**Crystals that contain chlorine, calculated band gaps**

This table holds calculated band gaps for 13 crystals that contain chlorine. The calculations used PBEsol0 and were run in VASP. The crystal structures were relaxed beforehand with PBEsol. The mean atomic mass is not a calculated result. It follows from the formula.

| crystal | band gap (eV) | mean atomic mass (u) |
|---|---|---|
| CsCl (CsCl type) | 7.27 | 84.18 |
| RbCl (CsCl type) | 7.07 | 60.46 |
| AlCuCl4 (P-42c) | 5.16 | 38.72 |
| LuClO (P4/nmm) | 7.28 | 75.47 |
| NdClO (Cmme) | 5.29 | 65.23 |
| BaLaBiCl8 (C2) | 5.05 | 69.89 |
| BiClO (P4/nmm) | 4.23 | 86.81 |
| Rb4I3Cl (Pm-3m) | 5.71 | 94.75 |
| RbCl (rock salt) | 6.98 | 60.46 |
| TiZnCl6 (R-3) | 3.62 | 40.74 |
| Li2CuCl3 (P-3m1) | 5.15 | 30.63 |
| Rb4ICl3 (Pm-3m) | 6.15 | 71.89 |
| Cs2HfI3Cl3 (R3m) | 4.19 | 103.48 |

In this table the band gap and the mean atomic mass show no clear relation. With 5.05 eV and 5.15 eV, the band gaps of BaLaBiCl8 and Li2CuCl3 nearly match. Their mean atomic masses, 69.89 u and 30.63 u, do not.